Bulk modulus and band gap for crystals that contain oxygen

Using PBE as implemented in GPAW, the bulk modulus and band gap were calculated for 17 crystals that contain oxygen. The results are shown below.

\begin{tabular}{lrr}
\hline
crystal & bulk modulus (GPa) & band gap (eV) \\
\hline
ScAlO3 (R-3) & 197.92 & 4.44 \\
Mg2GeO4 (P-3m1) & 107.25 & 3.28 \\
Ba2YNbO6 (Fm-3m) & 135.49 & 3.00 \\
CaTa2O6 (Fm-3m) & 202.51 & 2.10 \\
AlInO3 (R-3c) & 181.46 & 2.03 \\
SrTi2PbO6 (Fm-3m) & 172.39 & 1.92 \\
Hf2GeSnO8 (Immm) & 199.53 & 1.85 \\
CdMoSnO6 (P312) & 99.28 & 1.82 \\
AlAgO2 (R-3m) & 154.27 & 1.40 \\
SnPbO3 (cubic perovskite) & 148.66 & 1.15 \\
TiO2 (fluorite) & 250.95 & 1.13 \\
Zn4S3O (P-43m) & 80.49 & 1.05 \\
Ba2TiNbO6 (Fm-3m) & 163.10 & 0.00 \\
SnO2 (fluorite) & 191.26 & 0.00 \\
CaV2O6 (Fm-3m) & 186.68 & 0.00 \\
NbPbO3 (cubic perovskite) & 178.50 & 0.00 \\
HgO (rock salt) & 113.77 & 0.00 \\
\hline
\end{tabular}

In this table, the band gap and the bulk modulus show no clear relation.